The densities of states near the Fermi level in this table belong to 8 crystals of space group Pmc2_1 and result from calculations with PBEsol in CP2K. Before these calculations, another method, r2SCAN, relaxed the structures. Unlike the other columns, the mean atomic mass comes from the chemical formula, not from a calculation.

```
crystal   mean atomic mass (u)  DOS within 0.2 eV of the Fermi level (states/eV per atom)
TiWSi2                    72.0                                                       0.70
NbWSi2                    83.2                                                       0.65
HfWSi2                   104.6                                                       0.61
ZrWSi2                    82.8                                                       0.60
CoNiSiGe                  54.6                                                       0.33
NiPdGe2                   77.6                                                       0.31
CoPtSi2                   77.5                                                       0.23
PdIrGe2                  111.0                                                       0.18
```

In this table the density of states near the Fermi level does not follow the mean atomic mass in any clear way. The series TiWSi2 0.70 states/eV per atom, ZrWSi2 0.60 states/eV per atom, HfWSi2 0.61 states/eV per atom replaces one element by the next one down its group. The density of states near the Fermi level does not move in one direction throughout.